**Calculated volume per atom and density of elemental crystals**

Below are 8 elemental crystals. Their volume per atom and density were calculated using LDA as implemented in JDFTx.

| crystal | structure | volume per atom (Å³) | density (g/cm³) |
|---|---|---|---|
| Pb | fcc | 28.69 | 11.99 |
| As | R-3m | 21.70 | 5.73 |
| Ga | Pm-3m | 17.89 | 6.47 |
| Ag | fcc | 16.00 | 11.20 |
| Ti | bcc | 15.86 | 5.01 |
| Mo | bcc | 15.12 | 10.54 |
| Rh | fcc | 13.24 | 12.91 |
| Cu | fcc | 10.80 | 9.77 |

The density ranges from 5.01 g/cm³ for Ti to 12.91 g/cm³ for Rh. The values give no clear sign that density and volume per atom are connected in this set. For reference, density equals mean atomic mass divided by volume per atom, and the factor 1.6605 turns u/Å³ into g/cm³.